## The band gaps of crystals that contain oxygen

We look at the band gaps of 19 crystals that contain oxygen. The numbers are calculated, not measured. The method is PBEsol, and the program is the unnamed code. The column for mean atomic mass comes from the chemical formula alone.

| crystal | structure | mean atomic mass (u) | band gap (eV) |
|---|---|---|---|
| TiO2 | I4_1/amd | 26.6 | 2.1 |
| Hf6Al2O15 | Cmm2 | 59.3 | 3.2 |
| MgO | P4_2/mnm | 20.2 | 3.4 |
| VCu3O4 | I-42m | 38.2 | 0.1 |
| BaSiO3 | P2_12_12_1 | 42.7 | 4.7 |
| Cs2NiO2 | I4/mmm | 71.3 | 1.1 |
| BaSO4 | F-43m | 38.9 | 4.5 |
| TiO2 | I4/m | 26.6 | 1.9 |
| Ti3O4 | Amm2 | 29.7 | 0.0 |
| CuWO4 | P-1 | 51.9 | 0.0 |
| SnO2 | fluorite | 50.2 | 0.1 |
| LaScO3 | Pnma | 46.4 | 3.9 |
| Ti3O4 | I4/mmm | 29.7 | 0.0 |
| Ti2O | CdI2 type | 37.2 | 0.0 |
| W3O | Pm-3n | 141.9 | 0.0 |
| Pb3O4 | Pbam | 97.9 | 0.9 |
| TiO | NiAs type | 31.9 | 0.0 |
| PbCO3 | Pnma | 53.4 | 3.3 |
| Ca3GeO | Pm-3m | 41.8 | 0.0 |

Compare the band gap with the mean atomic mass. No clear pattern connects the two in this table. Measured band gaps are usually larger than those from PBEsol.